**Calculated band gap, formation energy and volume per atom of crystals of four elements**

For 6 crystals of four elements, band gap, formation energy and volume per atom were calculated with PBEsol using VASP 6.6.1. The results are given below.

| crystal | structure | band gap (eV) | formation energy (eV/atom) | volume per atom (Å³) |
|---|---|---|---|---|
| Zr2HfTiO8 | R3m | 1.977 | -3.3813 | 10.3 |
| Mg2ZrTiO6 | I4mm | 2.859 | -2.8476 | 13.3 |
| BaSrLi2Br6 | P4/mmm | 3.174 | -1.9360 | 26.0 |
| Zr4Nb2C3N3 | P3m1 | 0.000 | -1.3168 | 11.7 |
| AlBiAsP | P3m1 | 0.000 | -0.0590 | 27.1 |
| Ag4SiGeSb4 | Amm2 | 0.000 | 0.2564 | 23.2 |

A higher formation energy mostly goes with a smaller band gap in this table. BaSrLi2Br6 and Zr2HfTiO8 do not follow this tendency. BaSrLi2Br6 has the higher formation energy (-1.9360 eV/atom against -3.3813 eV/atom), but its band gap is larger (3.174 eV against 1.977 eV).